# Calculated values: mean nearest-neighbour distance, density of states near the Fermi level and Fermi velocity of crystals that contain silicon

The table below lists the mean nearest-neighbour distance, density of states near the Fermi level and Fermi velocity of 12 crystals that contain silicon, calculated with revPBE in VASP 6.6.1.

```
crystal     structure  mean nearest-neighbour distance (Å)  DOS within 0.2 eV of the Fermi level (states/eV per atom)  mean Fermi velocity (×10⁵ m/s)
NiMoSi   half-Heusler                               2.4358                                                      0.856                             1.9
MoSi             Cmmm                               2.5398                                                      0.759                             6.3
SiSn             R-3m                               2.5943                                                      0.218                             4.3
RuSi2        fluorite                               2.4668                                                      0.775                             5.4
PdMoSi   half-Heusler                               2.5744                                                      0.696                             1.9
CoMoSi   half-Heusler                               2.4097                                                      1.250                             1.8
IrMoSi   half-Heusler                               2.5419                                                      0.767                             3.6
WSiGe            I4mm                               2.6560                                                      0.179                             4.7
SiGe        NiAs type                               2.6602                                                      0.372                            11.4
TiSi             Cmmm                               2.6503                                                      0.591                             4.2
PtMoSi   half-Heusler                               2.5714                                                      1.355                             2.3
Nb2SiC           R-3m                               2.3474                                                      0.711                             4.4
```

Crystals with a higher density of states near the Fermi level generally have a smaller mean nearest-neighbour distance. Compared with Nb2SiC, PtMoSi has a higher density of states near the Fermi level (1.355 states/eV per atom versus 0.711 states/eV per atom) but a larger mean nearest-neighbour distance (2.5714 Å versus 2.3474 Å), contrary to the general pattern. The mean nearest-neighbour distance shows no steady trend in the series NiMoSi 2.4358 Å, PdMoSi 2.5744 Å, PtMoSi 2.5714 Å, in which only one element changes, moving down its group.